Crystals that contain silicon compared by density and volume per atom

For 12 crystals that contain silicon we calculated the density and volume per atom with PET-MAD-S 1.6, running UPET 0.3.1, and the results are summarised below. Unlike the other columns, the mean atomic mass comes straight from the formula rather than from the calculations.

| crystal | structure | density (g/cm³) | volume per atom (Å³) | mean atomic mass (u) |
|---|---|---|---|---|
| SiC3 | R3m | 3.31 | 8.040 | 16.03 |
| Si9GeC4 | Cm | 3.17 | 13.979 | 26.67 |
| Si2GeC | P-4m2 | 3.91 | 14.948 | 35.20 |
| CoNi2Si6 | P-3m1 | 5.01 | 12.699 | 38.31 |
| ZrVSi2 | P2_1/m | 5.37 | 15.332 | 49.58 |
| YNbCu2Si4 | P4mm | 5.55 | 15.757 | 52.66 |
| Ti2TaVSi4 | Pmm2 | 6.29 | 14.515 | 55.00 |
| Si2Sn | P3m1 | 3.90 | 24.791 | 58.29 |
| Nb5Si3 | P6_3/mcm | 7.04 | 16.188 | 68.60 |
| HfTiSi2Ge2 | F222 | 7.43 | 15.943 | 71.30 |
| SiSn3 | P3m1 | 5.09 | 31.315 | 96.05 |
| Pt3IrSi2Ge2 | Pm | 12.98 | 15.652 | 122.36 |

At the top end, SiSn3 reaches a volume per atom of 31.315 Å³, and at the bottom end SiC3 has 8.040 Å³. Crystals with a larger volume per atom tend to have a higher mean atomic mass as well.

The tendency does not hold for Si2Sn against Pt3IrSi2Ge2: the volume per atom is larger for Si2Sn (24.791 Å³ against 15.652 Å³), whereas its mean atomic mass is lower (58.29 u against 122.36 u). ZrVSi2 and Ti2TaVSi4 are a further exception: ZrVSi2 has the larger volume per atom (15.332 Å³ against 14.515 Å³), yet its mean atomic mass is lower (49.58 u against 55.00 u). Of the crystals listed, 3 contain carbon. Their mean volume per atom is 12.322 Å³, compared with 18.021 Å³ for the rest. HfTiSi2Ge2 and Pt3IrSi2Ge2 are close in volume per atom, 15.943 Å³ against 15.652 Å³, but not in mean atomic mass, 71.30 u against 122.36 u.